Values of Poisson's ratio and elastic constant C12 for a set of crystals that contain carbon

The table lists Poisson's ratio and elastic constant C12 for 13 crystals that contain carbon. I calculated every value with PBEsol, running the unnamed code.

| crystal | structure | Poisson's ratio | C12 (GPa) |
|---|---|---|---|
| NbWSi2C4 | P3m1 | 0.39 | 125.1 |
| ZrNbC | R3m | 0.38 | 115.4 |
| ZrTa2SiC4 | P3m1 | 0.36 | 126.3 |
| ZrVC2 | P-6m2 | 0.34 | 221.8 |
| Ta2Nb4C3 | P-3m1 | 0.32 | 155.3 |
| Y2C | R-3m | 0.31 | 51.3 |
| Zr3C2 | R-3c | 0.30 | 158.7 |
| ZrAlCN | R3m | 0.30 | 133.8 |
| TiNbAsC | P4/mmm | 0.26 | 174.6 |
| Ta4NbC4 | I4/m | 0.23 | 167.0 |
| Zr2SnC | P6_3/mmc | 0.23 | 66.7 |
| GePbC2 | P3m1 | 0.22 | 72.5 |
| TaNb2C3 | P-3m1 | 0.22 | 166.1 |

No clear link shows up between the elastic constant C12 and the Poisson's ratio in this set. Calculations of this kind don't show whether all of these crystals can actually be made, and some of them exist only on paper.